Crystals of space group P4mm: calculated maximum atomic spin moment, density and mean nearest-neighbour distance

This screening covered 9 crystals of space group P4mm. Their maximum atomic spin moment, density and mean nearest-neighbour distance were computed with r2SCAN in VASP and are collected in the table.

| crystal | max. spin moment of an atom (μB) | density (g/cm³) | mean nearest-neighbour distance (Å) |
|---|---|---|---|
| CeCu2BiSe2O2 | 0.9 | 7.898 | 2.41 |
| Mn2Fe4CoNi | 3.4 | 7.758 | 2.47 |
| CoNi4Pd2Pt | 2.1 | 11.681 | 2.49 |
| MnFeNi9Pt | 3.7 | 10.176 | 2.49 |
| FeNi4Pd2Pt | 3.3 | 11.546 | 2.52 |
| Ti2Cu5AgMo2 | 0.3 | 8.414 | 2.59 |
| Ti2Nb2Cu5Ag | 0.3 | 8.037 | 2.63 |
| MnFePdPt | 4.1 | 11.684 | 2.65 |
| Mn2AlGaIn2 | 3.6 | 6.493 | 2.68 |

With almost equal density, 11.681 g/cm³ for CoNi4Pd2Pt and 11.684 g/cm³ for MnFePdPt, the two crystals still differ clearly in maximum atomic spin moment: 2.1 μB and 4.1 μB. Knowing the density of a crystal in this set tells us little about its maximum atomic spin moment.